Listed below are the Young's modulus, elastic constant C13 and elastic constant C11 of 12 crystals that contain iron. The values were calculated with SevenNet 0.13.0 at the SevenNet-0 level.

```
crystal	structure	Young's modulus (GPa)	C13 (GPa)	C11 (GPa)
MnFe2NiPt2	P4/mmm	186	224.73	514.4
FeCo3Ni3Pd	P-4m2	158	185.59	237.9
Nb2Fe3Mo	R-3m	157	127.56	264.9
Fe3Co2Pt	P4/mmm	151	119.22	183.8
Mn2FeCo	P4/mmm	144	94.10	102.6
FeCo3Ni3	R3m	142	23.91	145.2
YFeNiPt3	P-6m2	125	104.38	210.0
FeNi2Pt12	I4/m	124	206.88	272.2
MnFeNiPd	P4mm	122	74.55	169.9
FeCoNi	P3m1	120	64.77	245.7
Fe2RuBiO6	R3	102	84.14	178.7
Fe8Ni3Cu	P-3m1	66	34.29	176.2
```

- The upper end of the Young's modulus range is occupied by MnFe2NiPt2 (186 GPa) and the lower end by Fe8Ni3Cu (66 GPa).
- In most cases, the elastic constant C13 is higher where the Young's modulus is higher.
- One counterexample is found in FeCo3Ni3, whose Young's modulus is higher than that of Fe2RuBiO6 (142 GPa against 102 GPa) while its elastic constant C13 is lower (23.91 GPa against 84.14 GPa).